**Calculated band gaps for crystals that contain nitrogen**

We calculate the band gaps of 11 crystals that contain nitrogen with LDA in Quantum ESPRESSO and collect the values in the table below. Before these calculations, rVV10 relaxes the crystal structures. The mean atomic mass is not a result of the calculations but follows from the formula.

| crystal | mean atomic mass (u) | band gap (eV) |
|---|---|---|
| GaB3Sb2N2 (Pmm2) | 46.7 | 0.00 |
| GaB3As2N2 (Pmm2) | 35.0 | 0.19 |
| GaB3P2N2 (Pmm2) | 24.0 | 0.46 |
| H13C16NO2 (P-1) | 7.9 | 0.80 |
| Sn4NClF4 (Cm) | 60.0 | 1.70 |
| AgCSN (P2_1/m) | 41.5 | 1.78 |
| Pb4NClF4 (Cm) | 95.4 | 1.79 |
| Ag2C2SN2O (Pm) | 39.5 | 1.84 |
| AlB3N4 (Amm2) | 14.4 | 2.31 |
| AlBN2 (C2/m) | 16.5 | 2.85 |
| AgCNO (P2_1/m) | 37.5 | 2.91 |

Sorting by the mean atomic mass leaves the band gap without any clear pattern.

As is usual for LDA, the calculated band gaps are likely smaller than the measured ones.